**Table of Debye temperature, estimated Vickers hardness, elastic constant C11 and elastic constant C33 for crystals that contain gallium**

The table lists the Debye temperature, estimated Vickers hardness, elastic constant C11 and elastic constant C33 of 20 crystals that contain gallium, calculated with PET-OMAD-S in UPET 0.3.1.

\begin{tabular}{lrrrr}
\hline
crystal & elastic Debye temperature (K) & estimated Vickers hardness (GPa) & C11 (GPa) & C33 (GPa) \\
\hline
AlGa4InN6 (P3m1) & 565.31 & 13 & 296.69 & 349 \\
Ga3In2N5 (R3m) & 468.09 & 11 & 261.05 & 322 \\
Ga2In5N7 (R3m) & 400.05 & 9 & 225.55 & 275 \\
Ga2PN (P3m1) & 447.04 & 8 & 174.88 & 244 \\
Ga4SbPN2 (I-42m) & 386.23 & 8 & 154.20 & 153 \\
Al2Ga4As3P3 (P3m1) & 365.01 & 6 & 129.20 & 152 \\
Ga6As5P (P3m1) & 320.62 & 6 & 124.45 & 134 \\
Ga2In3AsP4 (R3m) & 301.55 & 5 & 113.34 & 132 \\
Ga7Sb3P4 (R3) & 316.56 & 6 & 120.53 & 130 \\
AlGa2InP4 (I-42m) & 373.14 & 6 & 108.24 & 112 \\
Ga3InP4 (I-42m) & 356.54 & 6 & 108.63 & 110 \\
Al3Ga3Sb5P (P3m1) & 264.65 & 4 & 92.52 & 102 \\
Al2GaAs3 (I-4m2) & 343.54 & 6 & 122.58 & 98 \\
AlGa2As3 (I-4m2) & 324.60 & 6 & 121.14 & 97 \\
Al2GaSb3 (P3m1) & 262.64 & 4 & 90.78 & 97 \\
Ga4SbAs3 (I-42m) & 298.93 & 6 & 92.90 & 93 \\
AlGa2InAs4 (P-4m2) & 288.88 & 5 & 110.71 & 90 \\
Ga2InAs3 (I-4m2) & 270.54 & 5 & 106.83 & 87 \\
Al6GaBSb8 (P-42m) & 276.52 & 4 & 82.75 & 80 \\
Al3Ga2In2Sb7 (I-4m2) & 232.96 & 4 & 85.33 & 67 \\
\hline
\end{tabular}

No crystal in the table exceeds the Debye temperature of AlGa4InN6 (565.31 K), and none falls below that of Al3Ga2In2Sb7 (232.96 K). As a tendency, crystals whose Debye temperature is higher also have a higher estimated Vickers hardness. An exception is Ga2PN: its Debye temperature is higher than that of Ga2In5N7 (447.04 K against 400.05 K), yet its estimated Vickers hardness is lower (8 GPa against 9 GPa). For the 5 crystals that contain nitrogen, the Debye temperature averages 453.34 K. The remaining crystals average 306.45 K.